Table of lattice parameter a, minimum direct gap, density and formation energy for crystals of space group P3m1 that contain selenium

Each row gives one of 9 crystals of space group P3m1 that contain selenium. The columns hold the lattice parameter a, minimum direct gap, density and formation energy, as calculated with AM05 in SIESTA.

```
crystal       a (Å)  minimum direct gap (eV)  density (g/cm³)  formation energy (eV/atom)
AgSbSe2      4.7183                      0.5              5.4                       0.013
InSbSe2      4.8162                      0.7              4.2                      -0.108
ZnHgPbSe3    4.2639                      1.1              6.6                      -0.372
ZnCd3Te2Se2  4.4015                      0.2              5.6                      -0.402
ZnCdPbSe3    4.2287                      1.5              5.9                      -0.436
Cd6Se5S      4.2820                      0.8              5.5                      -0.546
ZnCdSe2      4.1729                      0.9              5.4                      -0.554
Mg6Se5S      4.2353                      2.8              3.0                      -1.245
Mg4Se3S      4.2208                      2.8              2.9                      -1.248
```

The lattice parameter a ranges from 4.1729 Å for ZnCdSe2 to 4.8162 Å for InSbSe2. Crystals with a larger lattice parameter a mostly have a higher formation energy as well. The tendency has exceptions. InSbSe2 has a larger lattice parameter a than AgSbSe2, at 4.8162 Å against 4.7183 Å. Yet its formation energy is lower, at -0.108 eV/atom against 0.013 eV/atom. A similar lattice parameter a does not mean a similar formation energy. ZnCdPbSe3 has 4.2287 Å and -0.436 eV/atom, while Mg4Se3S has 4.2208 Å and -1.248 eV/atom.